The volume per atom and band gap of 17 crystals that contain sulfur were calculated with r2SCAN+rVV10, using VASP 6.6.1, and are collected in the table.

| crystal | structure | volume per atom (Å³) | band gap (eV) |
|---|---|---|---|
| VSnS4 | C2/m | 20.67 | 0.00 |
| CdSnS2 | P-6m2 | 30.90 | 0.00 |
| Pt2SnS6 | P-31m | 21.01 | 1.46 |
| Sn8Se7S | P1 | 26.92 | 0.76 |
| SnSeS | P6_3mc | 24.78 | 1.02 |
| Pb2TeS | P4/mmm | 30.64 | 0.22 |
| Ta3WTe7S | Pm | 25.71 | 0.00 |
| CdHgSeS | Pmm2 | 27.12 | 0.29 |
| MgCdSeS | Pmm2 | 25.40 | 2.14 |
| Zn4SeS3 | P-43m | 20.07 | 2.40 |
| WMo3S8 | Pmm2 | 18.09 | 1.00 |
| Nb2ReMoS8 | Pmm2 | 18.56 | 0.00 |
| WMo3Se2S6 | Imm2 | 18.77 | 0.81 |
| GeSb2S4 | I-4m2 | 22.70 | 0.00 |
| HfS2 | P6_3mc | 22.52 | 1.44 |
| ZrSeS | P3m1 | 24.25 | 0.91 |
| ScBiTe2S | R3m | 28.70 | 0.91 |

The mean band gap is 1.19 eV among the 7 crystals that contain selenium and 0.50 eV among the remainder. No clear relation between band gap and volume per atom is apparent in this table.